The following table holds calculated values. It gives the band gaps for 7 crystals of space group Pc. The calculations used PBE0 in VASP. The geometries come from an earlier relaxation with r2SCAN, a separate method. The mean atomic mass is not a result of the calculations. It follows from the formula of each crystal.

```json
[
  {"crystal": "NaIn2AgSe4", "mean atomic mass (u)": 85, "band gap (eV)": 2.16},
  {"crystal": "Li2MgSnSe4", "mean atomic mass (u)": 59, "band gap (eV)": 3.56},
  {"crystal": "Li2MgSnSe3S", "mean atomic mass (u)": 53, "band gap (eV)": 3.72},
  {"crystal": "Li2MgSnSe2S2", "mean atomic mass (u)": 47, "band gap (eV)": 3.91},
  {"crystal": "YIn3O6", "mean atomic mass (u)": 53, "band gap (eV)": 4.08},
  {"crystal": "Li2MgSnS4", "mean atomic mass (u)": 36, "band gap (eV)": 4.41},
  {"crystal": "Y3InO6", "mean atomic mass (u)": 48, "band gap (eV)": 6.02}
]
```

In most cases, the crystal with the larger band gap has the lower mean atomic mass. Compare YIn3O6 with Li2MgSnSe2S2. The band gap is larger for YIn3O6 (4.08 eV against 3.91 eV). The mean atomic mass is higher for YIn3O6 (53 u against 47 u). This runs against the tendency. Y3InO6 has the largest band gap in the table, at 6.02 eV. NaIn2AgSe4 has the smallest, at 2.16 eV. The mean band gap is 3.34 eV for the 4 crystals that contain selenium. It is 4.84 eV for all other crystals.